Below are the band gaps of 13 crystals that contain nitrogen. They come from HSE06@PBE calculations in GPAW. Structural relaxation was done separately, with r2SCAN+D3(BJ). The mean atomic mass is not a calculated result. It follows from the formula.

```json
[
  {"crystal": "InBPN", "structure": "P-6m2", "band gap (eV)": 1.3, "mean atomic mass (u)": 42.65},
  {"crystal": "B2AsN", "structure": "C2", "band gap (eV)": 2.4, "mean atomic mass (u)": 27.64},
  {"crystal": "GaB3AsN3", "structure": "Pmm2", "band gap (eV)": 1.8, "mean atomic mass (u)": 27.39},
  {"crystal": "AlB4As2N3", "structure": "Cm", "band gap (eV)": 1.2, "mean atomic mass (u)": 26.21},
  {"crystal": "Al4PN3", "structure": "P-6m2", "band gap (eV)": 2.1, "mean atomic mass (u)": 22.62},
  {"crystal": "GaB5P3N3", "structure": "Amm2", "band gap (eV)": 1.1, "mean atomic mass (u)": 21.56},
  {"crystal": "AlB5P3N3", "structure": "Amm2", "band gap (eV)": 1.1, "mean atomic mass (u)": 18.00},
  {"crystal": "Al4B4PN7", "structure": "Pmm2", "band gap (eV)": 2.5, "mean atomic mass (u)": 17.51},
  {"crystal": "B2PN", "structure": "Cmm2", "band gap (eV)": 1.4, "mean atomic mass (u)": 16.65},
  {"crystal": "AlB3PN3", "structure": "P3m1", "band gap (eV)": 1.2, "mean atomic mass (u)": 16.55},
  {"crystal": "B4PN3", "structure": "P-6m2", "band gap (eV)": 0.4, "mean atomic mass (u)": 14.53},
  {"crystal": "B6PN5", "structure": "P-6m2", "band gap (eV)": 0.6, "mean atomic mass (u)": 13.82},
  {"crystal": "AlB7N8", "structure": "P-6m2", "band gap (eV)": 4.1, "mean atomic mass (u)": 13.42}
]
```

For band gap, AlB7N8 stands at the top with 4.1 eV. B4PN3 stands at the bottom with 0.4 eV. No clear trend connects the band gap with the mean atomic mass in this set. The 9 crystals that contain phosphorus have a mean band gap of 1.3 eV. The others have a mean of 2.4 eV. The results do not establish that all these crystals can be prepared. A number of them are known only in theory.